**Films with (11-20) faces: calculated band gap and electron affinity**

This table gathers calculated values of band gap and electron affinity for 19 films with (11-20) faces. The calculations used LDA and were run in CP2K 2026.2. Structural relaxation was done separately, with PBEsol.

| crystal | crystal structure | film | band gap (eV) | electron affinity (eV) |
|---|---|---|---|---|
| ZnGeN2(11-20) | R3m | 8.0 Å | 0.391 | 5.4 |
| GaInN2(11-20) | P3m1 | 6.7 Å | 0.914 | 5.0 |
| AlIn2P2N(11-20) | P3m1 | 5.8 Å | 0.619 | 4.7 |
| Si2Ge5C(11-20) | P3m1 | 3.8 Å | 0.617 | 4.4 |
| Al3InN4(11-20) | P3m1 | 6.4 Å | 1.526 | 4.2 |
| B2PN(11-20) | P3m1 | 7.2 Å | 0.967 | 4.2 |
| MgCd2AsP(11-20) | P3m1 | 4.2 Å | 0.917 | 4.2 |
| VGaC2(11-20) | R3m | 6.5 Å | 0.415 | 4.2 |
| Al3In2As5(11-20) | R3m | 8.3 Å | 1.134 | 4.2 |
| CdTe(11-20) | wurtzite | 6.9 Å | 1.899 | 3.7 |
| Mg3ZnO4(11-20) | R-3m | 7.5 Å | 1.192 | 3.7 |
| Ga2AsN(11-20) | R3m | 3.6 Å | 2.026 | 3.5 |
| ZrSiC2(11-20) | R3m | 8.2 Å | 0.716 | 3.3 |
| Ca2SbCl(11-20) | P3m1 | 4.6 Å | 1.333 | 3.1 |
| SiGe2Sn(11-20) | P3m1 | 6.2 Å, H-capped | 1.810 | 3.1 |
| MgO(11-20) | wurtzite | 8.3 Å | 2.782 | 3.0 |
| Zn2TeS(11-20) | P3m1 | 4.0 Å | 3.012 | 2.9 |
| SiGe3(11-20) | P3m1 | 5.9 Å, H-capped | 1.979 | 2.8 |
| ScAlN2(11-20) | P3m1 | 8.3 Å | 2.181 | 2.4 |

The band gap and the electron affinity broadly move in opposite directions: where the band gap is larger, the electron affinity is mostly smaller. Al3InN4(11-20) and ZrSiC2(11-20) go against this trend: Al3InN4(11-20) has the larger band gap of the two (1.526 eV against 0.716 eV), yet its electron affinity is larger (4.2 eV against 3.3 eV). The electron affinity ranges from 2.4 eV for ScAlN2(11-20) to 5.4 eV for ZnGeN2(11-20). On average, the electron affinity is 4.5 eV for the 4 crystals that contain indium and 3.6 eV for the others.